# Crystals of space group R3c: volume per atom, band gap and formation energy

The table below gives volume per atom, band gap and formation energy for 14 crystals of space group R3c, calculated with PBEsol using Quantum ESPRESSO 7.5. Unlike the other columns, the mean atomic mass does not come from the calculations but from the formula of each crystal.

```
crystal  volume per atom (Å³)  band gap (eV)  formation energy (eV/atom)  mean atomic mass (u)
AlBiSe3                  24.5           0.94                     −0.5210                  94.6
MgGeSe3                  22.3           0.16                     −0.5056                  66.8
Au3AsS3                  20.6           1.12                     −0.0530                 108.9
Ag3AsS3                  20.5           0.79                     −0.0924                  70.7
Cu3AsS3                  17.0           0.86                     −0.1751                  51.7
YScO3                    12.6           4.58                     −3.6417                  36.4
TiInO3                   11.3           0.00                     −2.2487                  42.1
NbCuO3                   10.9           0.53                     −1.9519                  40.9
TiZnO3                   10.2           2.89                     −2.4498                  32.2
TiFeO3                   10.1           0.00                     −2.2703                  30.3
TiCrO3                    9.7           0.00                     −2.5247                  29.6
VRuO3                     9.7           0.00                     −1.6795                  40.0
TiAlO3                    9.5           0.00                     −2.9259                  24.6
ZnSiO3                    8.4           3.74                     −2.1628                  28.3
```

Of the crystals listed, AlBiSe3 has the largest volume per atom (24.5 Å³) and ZnSiO3 the smallest (8.4 Å³). Across the table, a larger volume per atom tends to go with a higher mean atomic mass. Compare YScO3 with NbCuO3. Although YScO3 has the larger volume per atom (12.6 Å³, against 10.9 Å³), its mean atomic mass of 36.4 u is lower than the 40.9 u of NbCuO3. Likewise, the volume per atom of TiZnO3 (10.2 Å³) is larger than the volume per atom of VRuO3 (9.7 Å³), whereas the mean atomic mass of TiZnO3 (32.2 u) is lower than that of VRuO3 (40.0 u). With volumes per atom of 20.6 Å³ and 20.5 Å³, Au3AsS3 and Ag3AsS3 are nearly alike in this respect. Their mean atomic masses, however, are 108.9 u and 70.7 u.